**Crystals of the CsCl type: elastic constant C44, density of states near the Fermi level and lattice parameter a**

The elastic constant C44, density of states near the Fermi level and lattice parameter a shown for the following 7 crystals of the CsCl type were obtained by calculation, with WC as the method and SIESTA 5.4.2 as the code.

| crystal | C44 (GPa) | DOS within 0.2 eV of the Fermi level (states/eV per atom) | a (Å) |
|---|---|---|---|
| FeRh | 122.00 | 0.97 | 2.978 |
| CuPd | 97.97 | 0.92 | 2.960 |
| HfRu | 86.64 | 0.24 | 3.214 |
| LuAg | 51.07 | 0.53 | 3.496 |
| ScRu | 49.97 | 0.96 | 3.175 |
| YAg | 42.45 | 0.63 | 3.573 |
| CaTl | 30.91 | 0.49 | 3.845 |

The elastic constant C44 is highest for FeRh and lowest for CaTl, with values of 122.00 GPa and 30.91 GPa. In most cases, a crystal whose elastic constant C44 is higher has a smaller lattice parameter a. For FeRh and CuPd, the relation is reversed. The elastic constant C44 of FeRh is higher (122.00 GPa against 97.97 GPa), but its lattice parameter a is larger (2.978 Å against 2.960 Å).